Calculated band gaps of crystals that contain oxygen

Given: the band gaps of 10 crystals that contain oxygen, as calculated with LDA in CP2K. Structures: relaxed with r2SCAN before the calculations reported here. Only the mean atomic mass is taken from the formula. The calculations do not supply it. Band gaps calculated with LDA are usually smaller than measured ones.

```
crystal,structure,mean atomic mass (u),band gap (eV)
Zn2SO,Pmc2_1,45,0.8
Zr3TiO8,Pmm2,37,2.6
MgZn4CdO6,Cm,41,0.7
ZnO,zinc blende,41,0.6
MgZn4O5,I-4m2,37,1.0
NaSbO3,R-3,39,2.8
In2CuO4,spinel,51,0.0
Zn7CdO8,P3m1,44,0.2
GeO,Cmce,44,1.8
ScAl2GaO6,P-3m1,26,3.4
```

Crystals with a larger band gap mostly have a lower mean atomic mass. The tendency does not hold for Zn2SO against ZnO. With a band gap of 0.8 eV against 0.6 eV, Zn2SO still has a mean atomic mass of 45 u, which is higher than the 41 u of ZnO.

The band gap ranges from 0.0 eV for In2CuO4 to 3.4 eV for ScAl2GaO6. The mean band gap is 0.7 eV among the 5 crystals that contain zinc and 2.1 eV among the rest.